Summary of mean nearest-neighbour distance and density across crystals that contain arsenic

Calculated mean nearest-neighbour distance and density for 13 crystals that contain arsenic are tabulated here. Method: PBE, program: VASP. The mean atomic mass is not a calculated result. It follows from the formula.

```
crystal               mean atomic mass (u)  mean nearest-neighbour distance (Å)  density (g/cm³)
CsAsH2O4 (P2_1/m)                    34.23                                1.514             3.38
AlGaIn2AsN3 (Pm)                     55.41                                2.059             5.70
Al4As2PN (Cm)                        37.84                                2.175             3.32
In2B2As3P (Fmm2)                     63.38                                2.234             5.23
GaCuAsCl (Cc)                        60.91                                2.344             4.16
Al2Ga5As5P2 (R3m)                    59.94                                2.441             4.36
GaInAsP (P3m1)                       72.61                                2.465             4.81
Ga2SbAs (Pmm2)                       84.03                                2.551             5.21
Ta3Nb3As2P4 (Cm)                     91.28                                2.552             9.19
LaNiIrAs2 (P4/nmm)                  107.93                                2.623             9.72
Al2In2BiSbAs2 (Pmm2)                 95.52                                2.632             5.22
BaCuIrAs2 (I-4m2)                   108.59                                2.676             8.21
ScAlAs2 (P4/mmm)                     55.45                                2.693             4.60
```

The mean nearest-neighbour distance ranges from 1.514 Å for CsAsH2O4 to 2.693 Å for ScAlAs2. In most cases a larger mean nearest-neighbour distance comes with a higher mean atomic mass. ScAlAs2 and Ga2SbAs run against this: ScAlAs2 has the larger mean nearest-neighbour distance (2.693 Å against 2.551 Å), yet its mean atomic mass is lower, 55.45 u against 84.03 u. BaCuIrAs2 (mean nearest-neighbour distance 2.676 Å, mean atomic mass 108.59 u) and ScAlAs2 (mean nearest-neighbour distance 2.693 Å, mean atomic mass 55.45 u) match in mean nearest-neighbour distance but not in mean atomic mass.